Calculated values of elastic constant C44 and elastic constant C11 for crystals of space group P6/mmm that contain boron

The table lists the elastic constant C44 and elastic constant C11 of 16 crystals of space group P6/mmm that contain boron, calculated with PBEsol in VASP 6.6.1.

\begin{tabular}{lrr}
\hline
crystal & C44 (GPa) & C11 (GPa) \\
\hline
AlB2 & 47 & 567.02 \\
LaAg3B2 & 77 & 194.02 \\
Mg3ScB8 & 93 & 471.87 \\
YCo3B2 & 142 & 414.18 \\
LuCo3B2 & 152 & 423.66 \\
Y3ScB8 & 172 & 403.40 \\
YB2 & 172 & 382.33 \\
CrB2 & 181 & 598.55 \\
YSc3B8 & 182 & 472.05 \\
ScB2 & 194 & 512.37 \\
Sc3HfB8 & 216 & 547.19 \\
YZr3B8 & 245 & 540.28 \\
HfNb3B8 & 249 & 620.41 \\
HfTi3B8 & 269 & 657.34 \\
Hf3NbB8 & 270 & 618.37 \\
Hf3TiB8 & 273 & 634.72 \\
\hline
\end{tabular}

Hf3TiB8 has the highest elastic constant C44 in the table, and AlB2 has the lowest elastic constant C44. Where the elastic constant C44 is higher, the elastic constant C11 is usually higher too.

Y3ScB8 departs from this trend. Its elastic constant C44 is higher than that of AlB2 (172 GPa against 47 GPa), yet its elastic constant C11 is lower (403.40 GPa against 567.02 GPa). Crystals that contain hafnium, 5 in number, have a mean elastic constant C44 of 255 GPa, whereas the others have one of 151 GPa.